For 15 crystals of space group C2/m that contain oxygen, we calculated the density and minimum optical phonon frequency with MACE-MPA-0 as implemented in MACE.

```
crystal	density (g/cm³)	min. optical phonon at Γ (cm⁻¹)
TiC3O8	2.99	-714.86
Si3CO8	3.82	-473.54
NaMnO2	3.98	158.97
Zr2Al2O7	4.02	27.43
YAlO3	4.49	-130.77
Li2ZnGeO4	4.80	136.50
ScIn3Cu4O8	5.69	57.45
Zr2TiTaO8	6.02	40.91
Sr2RuSnO6	6.14	79.16
LiBiO3	6.20	85.05
Ge3PbO8	7.04	90.33
NaAuO2	7.33	86.23
Cd3CuO4	7.55	-124.95
ZrHf2VO8	8.15	-78.45
HfRuPb2O6	9.73	36.97
```

For these crystals, knowing the density says little about the minimum optical phonon frequency. Of all crystals listed, NaMnO2 has the highest minimum optical phonon frequency (158.97 cm⁻¹), while TiC3O8 has the lowest minimum optical phonon frequency (−714.86 cm⁻¹). In the table, imaginary phonon frequencies are listed as negative values. Their presence means that the structure is unstable in the given arrangement. The calculations say nothing about whether each of these crystals can be made. Several exist only on paper.